The table below lists the maximum atomic spin moment and density of states near the Fermi level of 8 sheets that contain vanadium, all calculated with r2SCAN+rVV10 in VASP 6.6.1. We did not relax the structures with the same method. They had been relaxed with PBE+D3(BJ) before these calculations.

```
crystal          form  max. spin moment of an atom (μB)  DOS within 0.2 eV of the Fermi level (states/eV per atom)
HfVS4    single layer                              1.20                                                       0.33
VTe2         2 layers                              1.53                                                       0.57
VPBr         4 layers                              0.73                                                       0.53
HfVSe4       2 layers                              1.46                                                       0.31
VSnSeS3      2 layers                              1.23                                                       0.43
VSn2S6   single layer                              1.12                                                       0.11
V2CO2        3 layers                              0.99                                                       0.50
VSnSe4       2 layers                              1.37                                                       0.46
```

Among these crystals, VSn2S6 has the lowest density of states near the Fermi level, 0.11 states/eV per atom, while VTe2 has the highest density of states near the Fermi level, 0.57 states/eV per atom. We looked for a trend between the density of states near the Fermi level and the maximum atomic spin moment here and found none worth stating. The 3 crystals that contain sulfur have a mean density of states near the Fermi level of 0.29 states/eV per atom, the others one of 0.47 states/eV per atom.